The table below lists the electron mean free path at 300 K and volume per atom of 7 crystals of space group P-62m, calculated with PBEsol in the unnamed plane-wave code.

| crystal | electron mean free path at 300 K (nm) | volume per atom (Å³) |
|---|---|---|
| VN | 11.7 | 9.03 |
| TaN | 33.5 | 11.21 |
| NbN | 22.6 | 11.25 |
| Cu2Ge | 9.1 | 12.94 |
| Mo6Si2Ge | 2.3 | 14.59 |
| Ti6Si2Ge | 6.0 | 15.51 |
| Ti2Ge | 7.2 | 15.87 |

Where the volume per atom is larger, the electron mean free path at 300 K is in most cases shorter. Compared with Mo6Si2Ge, Ti2Ge has the larger volume per atom (15.87 Å³ against 14.59 Å³), but its electron mean free path at 300 K, 7.2 nm, is longer than the 2.3 nm of Mo6Si2Ge. For VN 11.7 nm, NbN 22.6 nm, TaN 33.5 nm, which differ only in one element taken down a group, the electron mean free path at 300 K grows at each step.